Listed below are 14 crystals that contain arsenic with their minimum direct gaps, as computed with PBE in FLEUR. Structural relaxation preceded these calculations and was performed with PBEsol. Unlike the other columns, the mean atomic mass is obtained directly from the formula and not from the calculations.

```
crystal              minimum direct gap (eV)  mean atomic mass (u)
K3Li3AsP (R3m)                         1.312                  30.5
Al2GaAs2P (P3m1)                       1.436                  50.8
Al2InAsP2 (Imm2)                       1.483                  50.9
Ga3AsP2 (P3m1)                         1.250                  57.7
Al3In5AsP7 (Cm)                        1.269                  59.2
Ga2AsP (P3m1)                          0.904                  61.3
Al2SbAs (P-4m2)                        0.732                  62.7
AlIn2AsP2 (P3m1)                       0.704                  65.6
Al2InAs3 (I-4m2)                       1.060                  65.6
Y2AsN (P3m1)                           1.396                  66.7
Al2Ga2InAs5 (I-4m2)                    0.669                  68.3
GaInAsP (R3m)                          0.386                  72.6
GaIn2As2P (Cm)                         0.189                  80.0
Lu2AsN (P3m1)                          0.999                 109.7
```

The minimum direct gap is largest for Al2InAsP2, at 1.483 eV, and smallest for GaIn2As2P, at 0.189 eV. In general, the mean atomic mass is lower where the minimum direct gap is larger. Y2AsN departs from this tendency: its minimum direct gap is larger than that of Ga2AsP (1.396 eV against 0.904 eV), yet its mean atomic mass is higher (66.7 u against 61.3 u).